Here we turn to 16 crystals that contain oxygen. Their minimum direct gap and mean nearest-neighbour distance, as listed in the table, come from calculations with r2SCAN+SOC performed in the unnamed plane-wave code.

```
crystal          structure  minimum direct gap (eV)  mean nearest-neighbour distance (Å)
VCu3O4               I-42m                      0.5                                1.859
WO3                   Pbcn                      1.8                                1.784
SrBi2O6              P-31m                      2.0                                2.163
BaTiO3                P4mm                      2.7                                2.085
Hf3TiO8              P-4m2                      2.7                                2.015
MoPbO4              I4_1/a                      3.0                                1.915
HfSnO4            I4_1/amd                      3.1                                1.961
MgSiSnO5              Amm2                      3.3                                1.862
NaTaO3    cubic perovskite                      3.3                                2.135
SrO2                I4/mmm                      3.5                                1.857
MgTiO3                 R-3                      4.1                                1.900
CaHfO3    cubic perovskite                      4.4                                2.209
BaMoO4              I4_1/a                      4.5                                1.935
Li7SbO6                 R3                      4.7                                1.916
HfO2                  Pbca                      4.9                                2.045
HfSi2O6               C222                      5.8                                1.649
```

The largest minimum direct gap in the table, 5.8 eV, belongs to HfSi2O6, whereas VCu3O4 has the smallest, 0.5 eV. Across these crystals, mean nearest-neighbour distance and minimum direct gap appear to vary independently of one another.